### Table of maximum shift of a host atom, maximum gap near the Fermi level and outward shift of the neighbours for point defects in crystals that contain gallium

Below are 7 point defects in crystals that contain gallium. The maximum shift of a host atom, maximum gap near the Fermi level and outward shift of the neighbours in the table come from LDA calculations run in the unnamed plane-wave code.

```
crystal     crystal structure                                             defect  max. shift of a host atom (Å)  max. gap near the Fermi level (eV)  mean outward shift of neighbours (Å)
GaAlAs2                    Cm         Ga vacancy (site 2 of 3), cell of 23 atoms                            0.2                                0.83                                 −0.20
AlGa2InO6                  R3  In-on-Ga antisite (site 2 of 2), cell of 40 atoms                            0.2                                2.86                                  0.11
GaIn3SbP3                 R3m                Sb-on-Ga antisite, cell of 32 atoms                            0.4                                0.55                                  0.21
Ga2BP3                     Cc          P vacancy (site 1 of 3), cell of 35 atoms                            0.6                                0.51                                  0.40
Al2GaInN4                 I-4                       Ga vacancy, cell of 39 atoms                            0.3                                1.77                                  0.27
AlGaCu2Se4                I-4                       Al vacancy, cell of 39 atoms                            0.2                                0.64                                 −0.19
AlGaO3                    R3c                Ga-on-Al antisite, cell of 40 atoms                            0.1                                4.17                                  0.05
```

There is a tendency for the maximum gap near the Fermi level to be smaller where the maximum shift of a host atom is larger. An exception to this is the Ga vacancy in Al2GaInN4 compared with the Al vacancy in AlGaCu2Se4. Its maximum shift of a host atom is larger (0.3 Å against 0.2 Å), and still its maximum gap near the Fermi level (1.77 eV) is larger than that of the Al vacancy in AlGaCu2Se4 (0.64 eV). The maximum gap near the Fermi level ranges from 0.51 eV for the P vacancy in Ga2BP3 up to 4.17 eV for the Ga-on-Al antisite in AlGaO3.